For 6 films with (10-10) faces that contain arsenic, the table gives the band gap and ionisation energy as calculated with PBE in GPAW 26.7.0.

```
crystal          crystal structure    film  band gap (eV)  ionisation energy (eV)
CaLiAs(10-10)                P-62m  18.6 Å           0.87                     3.0
B6As2PN3(10-10)               P31m  13.4 Å           0.27                     4.2
GaAs(10-10)               wurtzite   3.5 Å           1.65                     5.3
AlAs(10-10)               wurtzite   3.5 Å           2.38                     5.6
InAs(10-10)               wurtzite   7.6 Å           0.79                     4.9
Al6As5P(10-10)                P31m  12.1 Å           1.59                     5.4
```

- AlAs(10-10) shows the largest band gap in the table, at 2.38 eV, while B6As2PN3(10-10) has the smallest, at 0.27 eV.
- Crystals with a larger band gap mostly have a higher ionisation energy as well.
- One departure is seen for CaLiAs(10-10), whose band gap of 0.87 eV is larger than the 0.27 eV of B6As2PN3(10-10), while its ionisation energy of 3.0 eV is lower than the 4.2 eV of B6As2PN3(10-10).